# Calculated elastic constant C12 and formation energy of crystals that contain oxygen

We calculated the elastic constant C12 and formation energy of 6 crystals that contain oxygen with r2SCAN, using VASP 6.6.1, and collect the results here.

```
crystal,structure,C12 (GPa),formation energy (eV/atom)
RuO2,rutile,270.5,-1.2243
KHf2BiO6,P4/mmm,83.6,-2.9017
Ba2ZrPbO6,P4/mmm,76.4,-2.7966
Sc3GaO,Pm-3m,61.2,-1.6594
CaO,rock salt,58.4,-3.2467
Ba6SiGeO2,P4/mmm,21.8,-1.4405
```

The elastic constant C12 and the formation energy do not show any clear connection across these crystals. The formation energy is highest for RuO2, with -1.2243 eV/atom, and lowest for CaO, with -3.2467 eV/atom.